Calculations with PBEsol in VASP gave the volume per atom and density listed here for 10 crystals of space group I4/mmm.

```
crystal,volume per atom (Å³),density (g/cm³)
Re3Mo,14.818,18.34
Hf4NbN5,11.165,13.04
NdZn2Si2,17.275,6.37
Ca4Ti2SiGeO12,10.603,4.30
Hf2Mo3N5,10.540,11.26
Ca2HgSn,26.950,6.15
ZrTa2,19.170,13.08
Zn2Ga,15.220,7.29
MnAlCo2,11.098,7.47
HfTa3O8,10.244,11.47
```

Ca2HgSn had the largest volume per atom, 26.950 Å³, and HfTa3O8 the smallest, 10.244 Å³. No clear relation between density and volume per atom showed up in this table. The relation used was density = 1.6605 × (mean atomic mass in u) / (volume per atom in Å³), giving g/cm³. Taken as a group, the 3 crystals that contain hafnium averaged 10.650 Å³ in volume per atom, the remaining ones 16.448 Å³.